Calculations with PBEsol+D3(BJ) in GPAW were carried out for 10 films that contain oxygen. The resulting electron affinity, band gap and ionisation energy are summarized in the table. The geometries used here had been obtained beforehand by relaxation with r2SCAN.

```
crystal        crystal structure    film  electron affinity (eV)  band gap (eV)  ionisation energy (eV)
MgZnO2(001)             I4_1/amd  10.6 Å                     3.1          1.411                     4.5
SnSiO4(100)              P-42_1m   9.1 Å                     5.3          2.043                     7.3
Cs2O(11-20)                 R-3m  18.6 Å                     1.4          0.847                     2.2
Na2Be2O3(001)             P2_1/c  12.3 Å                     1.5          3.107                     4.7
NaIO4(001)                I4_1/a  11.7 Å                     5.8          2.415                     8.2
NaNO2(010)                  Imm2   8.1 Å                     4.4          1.763                     6.2
Al2O3(100)                  C2/m  11.5 Å                     2.5          4.470                     6.9
Li2SiO3(110)              Cmc2_1   9.3 Å                     1.3          4.315                     5.7
GeO2(100)                 rutile  11.1 Å                     6.2          1.975                     8.2
SiO2(0001)                P3_221  12.7 Å                     4.5          3.905                     8.4
```

Crystals with a higher ionisation energy tend to have a larger electron affinity as well. An exception to this tendency is provided by Li2SiO3(110) and MgZnO2(001): Li2SiO3(110) has the higher ionisation energy of the two (5.7 eV against 4.5 eV), yet its electron affinity (1.3 eV) is smaller than that of MgZnO2(001) (3.1 eV). The electron affinity is largest for GeO2(100) (6.2 eV) and smallest for Li2SiO3(110) (1.3 eV).